**Computed data for films that contain platinum: density of states near the Fermi level and work function**

All values in the table were calculated with LDA in VASP 6.6.1 and give the density of states near the Fermi level and work function of 12 films that contain platinum. All crystal structures were relaxed beforehand with PBEsol.

```json
[
  {"crystal": "PtSi(100)", "crystal structure": "Pnma", "film": "5.6 Å", "DOS within 0.2 eV of the Fermi level (states/eV per atom)": 0.6, "work function (eV)": 5.3},
  {"crystal": "Fe3Pt(111)", "crystal structure": "Cu3Au type", "film": "8.5 Å", "DOS within 0.2 eV of the Fermi level (states/eV per atom)": 1.4, "work function (eV)": 5.3},
  {"crystal": "CoPtSi4(101)", "crystal structure": "P4/mmm", "film": "9.6 Å", "DOS within 0.2 eV of the Fermi level (states/eV per atom)": 0.2, "work function (eV)": 5.1},
  {"crystal": "Ni3PtSi4(001)", "crystal structure": "–", "film": "9 Å, Pt at the surface", "DOS within 0.2 eV of the Fermi level (states/eV per atom)": 0.3, "work function (eV)": 5.1},
  {"crystal": "NiPtRu2(010)", "crystal structure": "Cm", "film": "6.6 Å", "DOS within 0.2 eV of the Fermi level (states/eV per atom)": 1.7, "work function (eV)": 5.1},
  {"crystal": "AlCoPt(100)", "crystal structure": "I4mm", "film": "6.9 Å", "DOS within 0.2 eV of the Fermi level (states/eV per atom)": 0.9, "work function (eV)": 5.0},
  {"crystal": "CrPtTe2(11-20)", "crystal structure": "P-3m1", "film": "8.3 Å", "DOS within 0.2 eV of the Fermi level (states/eV per atom)": 0.7, "work function (eV)": 4.8},
  {"crystal": "ZrPtSi2(100)", "crystal structure": "Pmn2_1", "film": "4.1 Å", "DOS within 0.2 eV of the Fermi level (states/eV per atom)": 0.5, "work function (eV)": 4.7},
  {"crystal": "CuPtSn2(010)", "crystal structure": "Pnnm", "film": "7.0 Å", "DOS within 0.2 eV of the Fermi level (states/eV per atom)": 0.5, "work function (eV)": 4.4},
  {"crystal": "InPt2Sn(10-10)", "crystal structure": "–", "film": "7 Å, In at the surface", "DOS within 0.2 eV of the Fermi level (states/eV per atom)": 0.4, "work function (eV)": 4.3},
  {"crystal": "LiTiFePt(110)", "crystal structure": "F-43m", "film": "8.3 Å", "DOS within 0.2 eV of the Fermi level (states/eV per atom)": 1.0, "work function (eV)": 3.9},
  {"crystal": "NaInPtPb(110)", "crystal structure": "F-43m", "film": "4.9 Å", "DOS within 0.2 eV of the Fermi level (states/eV per atom)": 0.4, "work function (eV)": 3.3}
]
```

Averaged over the 4 crystals that contain silicon, the work function is 5.0 eV. The remaining crystals average 4.5 eV. No clear relation between work function and density of states near the Fermi level appears in these data.